## Calculated values of volume per atom, effective hole mass and effective electron mass for crystals of space group I-4m2

The volume per atom, effective hole mass and effective electron mass of 6 crystals of space group I-4m2 were computed at the RPBE level with VASP. The table below gives the results.

| crystal | volume per atom (Å³) | hole mass (mₑ) | electron mass (mₑ) |
|---|---|---|---|
| VGaSi2O8 | 9.91 | 1.9 | 2.687 |
| ScVSi2O8 | 10.44 | 2.4 | 2.607 |
| VInSi2O8 | 10.72 | 2.4 | 2.203 |
| ZrHfSiGeO8 | 11.85 | 3.0 | 0.627 |
| ZrHfGe2O8 | 12.37 | 2.5 | 0.471 |
| Na2LaLuO4 | 15.19 | 1.1 | 0.414 |

Sorted by the volume per atom, the crystals stood in exactly the reverse order of that by the effective electron mass, without exception. The volume per atom was largest for Na2LaLuO4, with 15.19 Å³, and smallest for VGaSi2O8, with 9.91 Å³. The mean volume per atom was 10.36 Å³ for the 3 crystals that contain vanadium and 13.14 Å³ for all other entries. Some of the crystals here exist only on paper, and the calculations did not indicate which of them can be made.